The table below lists the mean nearest-neighbour distance and energy above the bulk of 13 single layers, calculated at the PET-MAD-S 1.6+D3(BJ) level with UPET.

| crystal | mean nearest-neighbour distance (Å) | energy above the bulk (J/m²) |
|---|---|---|
| Mo3Se2S4 | 2.4291 | 0.5 |
| ZrHf2Se6 | 2.6670 | 0.3 |
| GaB3AsN3 | 1.5586 | 0.4 |
| Ga2Se5 | 2.4166 | 0.3 |
| W4SeS7 | 2.4164 | 0.5 |
| MoAsBr | 2.5590 | 0.6 |
| HfNCl | 2.2783 | 0.2 |
| SbBr3 | 2.8178 | 0.2 |
| TiPt2Se4S2 | 2.4411 | 0.4 |
| SnO | 2.1084 | 0.3 |
| CdHgPCl | 2.5341 | 0.3 |
| Pt2SnSe4S2 | 2.4699 | 0.4 |
| WMoTe2Se2 | 2.6099 | 0.5 |

The mean nearest-neighbour distance ranges from 1.5586 Å for GaB3AsN3 to 2.8178 Å for SbBr3. No systematic connection between the mean nearest-neighbour distance and the energy above the bulk is apparent in these data. While the mean nearest-neighbour distance hardly differs between MoAsBr (2.5590 Å) and CdHgPCl (2.5341 Å), the energy above the bulk does, being 0.6 J/m² for the former and 0.3 J/m² for the latter.